### Computed elastic constant C12 and Poisson's ratio across crystals of space group R3m

In the following table, 12 crystals of space group R3m are compared by their elastic constant C12 and Poisson's ratio, each value calculated with MACE-MPA-0 in MACE.

```
crystal     C12 (GPa)  Poisson's ratio
V2Ga2CoRe3      202.6            0.340
Ti4VCN4         131.4            0.239
NbSi6C7         126.4            0.239
TiAl2Co         101.2            0.420
Si9Ge            53.1            0.261
Ge9Pb            41.4            0.292
BeHgS2           39.5            0.326
Li2Ag            32.7            0.367
ZnHgTeSe         29.7            0.323
Hg4Te2SeS        29.3            0.333
Li4ZnAg2Si       29.2            0.278
Mn4Te2SeS        26.3            0.322
```

Judging from these values, Poisson's ratio and elastic constant C12 are not related in any evident manner. At one end of the range lies V2Ga2CoRe3, with an elastic constant C12 of 202.6 GPa. At the other lies Mn4Te2SeS, with 26.3 GPa. The 3 crystals that contain selenium have a mean elastic constant C12 of 28.4 GPa, the others one of 84.2 GPa.